### Crystals that contain nitrogen: mean nearest-neighbour distance and minimum direct gap

I ran revPBE calculations in the unnamed code on 6 crystals that contain nitrogen, and the table below collects their mean nearest-neighbour distance and minimum direct gap. The column for mean atomic mass is derived from each formula, not computed.

| crystal | structure | mean nearest-neighbour distance (Å) | mean atomic mass (u) | minimum direct gap (eV) |
|---|---|---|---|---|
| GaAlN2 | P3m1 | 1.932 | 31.2 | 2.6 |
| SiGe5N8 | Pm | 1.829 | 35.9 | 2.1 |
| SiGe4SnN8 | R3m | 1.928 | 39.2 | 1.3 |
| ZnGeN2 | Pna2_1 | 1.930 | 41.5 | 1.6 |
| Ge5SnN8 | Pm | 1.876 | 42.4 | 1.2 |
| HfGe5N8 | Pm | 1.877 | 46.7 | 1.5 |

Where the mean atomic mass is higher, the minimum direct gap is usually smaller. Compare ZnGeN2 with SiGe4SnN8: ZnGeN2 has the higher mean atomic mass (41.5 u versus 39.2 u), but a minimum direct gap (1.6 eV) that is larger than that of SiGe4SnN8 (1.3 eV). I find the largest minimum direct gap for GaAlN2 (2.6 eV) and the smallest for Ge5SnN8 (1.2 eV).